## Crystals of space group P4/mbm: calculated net spin moment per atom outside the frozen 4f shells and formation energy

For 10 crystals of space group P4/mbm, the net spin moment per atom outside the frozen 4f shells and formation energy were calculated with PBE in VASP. The results are given in the following table. The mean atomic mass listed in the table is obtained from the formula and not from the calculations.

| crystal | net moment per atom, without frozen 4f (μB) | mean atomic mass (u) | formation energy (eV/atom) |
|---|---|---|---|
| Er2MgNi2 | 0.00 | 95.24 | -0.40 |
| La5Dy2Ni2Bi | 0.00 | 134.59 | -0.30 |
| SmIn2Ni9 | 0.13 | 75.69 | -0.21 |
| NdIn2Ni9 | 0.13 | 75.18 | -0.21 |
| PrIn2Ni9 | 0.13 | 74.90 | -0.20 |
| Ho3V4RhB2 | 0.14 | 82.31 | -0.03 |
| Tm2MgFe2 | 0.66 | 94.77 | -0.03 |
| LiNd2Co2 | 0.24 | 82.66 | 0.04 |
| HoCo9Hg2 | 1.12 | 91.38 | 0.07 |
| SmMg2Cr9 | 0.14 | 55.58 | 0.43 |

Separating the 5 crystals that contain nickel from the rest gives mean net spin moments per atom outside the frozen 4f shells of 0.08 μB and 0.46 μB, respectively. As a rule, though not without exceptions, the crystals with the higher formation energy are also those with the larger net spin moment per atom outside the frozen 4f shells. One exception is SmMg2Cr9, compared with Tm2MgFe2. Although the formation energy of SmMg2Cr9 is higher (0.43 eV/atom against -0.03 eV/atom), its net spin moment per atom outside the frozen 4f shells (0.14 μB) is smaller than that of Tm2MgFe2 (0.66 μB).